## Crystals that contain cobalt compared by Fermi velocity, net spin moment per atom, Debye temperature and degree of spin polarisation near the Fermi level

The table lists 18 crystals that contain cobalt with their Fermi velocity, net spin moment per atom, Debye temperature and degree of spin polarisation near the Fermi level. We calculate all values with PBEsol in the unnamed plane-wave code.

| crystal | mean Fermi velocity (×10⁵ m/s) | net moment per atom (μB) | elastic Debye temperature (K) | degree of spin polarisation (%) |
|---|---|---|---|---|
| GaFeCo2 (Heusler) | 5.897 | 1.248 | 491.7 | 52 |
| MnCoRhGe (F-43m) | 5.889 | 1.250 | 415.7 | 89 |
| InFeCo2 (Heusler) | 5.508 | 1.274 | 389.6 | 22 |
| Al2Co (CdI2 type) | 4.603 | 0.124 | 512.7 | 3 |
| Fe2CoGe (F-43m) | 3.832 | 1.247 | 462.4 | 30 |
| Al2CoRh (C2/m) | 3.685 | 0.161 | 454.5 | 6 |
| Fe2CoSn (F-43m) | 3.390 | 1.319 | 386.9 | 16 |
| Co3Pt (Cu3Au type) | 3.318 | 1.398 | 429.4 | 65 |
| TiAlCo2 (P4/mmm) | 2.840 | 0.172 | 547.5 | 23 |
| MnCo3 (Cu3Au type) | 2.776 | 0.328 | 636.0 | 34 |
| AlCoNiIr (Pmmm) | 2.487 | 0.361 | 401.7 | 26 |
| VCo2 (Immm) | 2.420 | 0.426 | 500.3 | 36 |
| Co3W (Cu3Au type) | 2.328 | 0.139 | 527.8 | 6 |
| MnCoOsSi (F-43m) | 2.007 | 1.000 | 444.0 | 98 |
| MnGaCo2 (Heusler) | 1.933 | 1.018 | 485.0 | 76 |
| FeCo2Pb (Heusler) | 1.768 | 1.393 | 242.3 | 72 |
| MnCoRuSi (F-43m) | 1.766 | 1.000 | 521.9 | 98 |
| Co2NiSn (P4/mmm) | 1.516 | 0.530 | 419.9 | 77 |

At the top of the Debye temperature scale stands MnCo3, with 636.0 K. At the bottom stands FeCo2Pb, with 242.3 K. The table shows a trend. The Debye temperature is usually lower in crystals whose net spin moment per atom is larger. An exception is GaFeCo2 against AlCoNiIr. Its net spin moment per atom is larger (1.248 μB against 0.361 μB), yet its Debye temperature is higher (491.7 K against 401.7 K). Co3Pt and FeCo2Pb match closely in net spin moment per atom, at 1.398 μB and 1.393 μB. In Debye temperature they differ clearly, with 429.4 K and 242.3 K.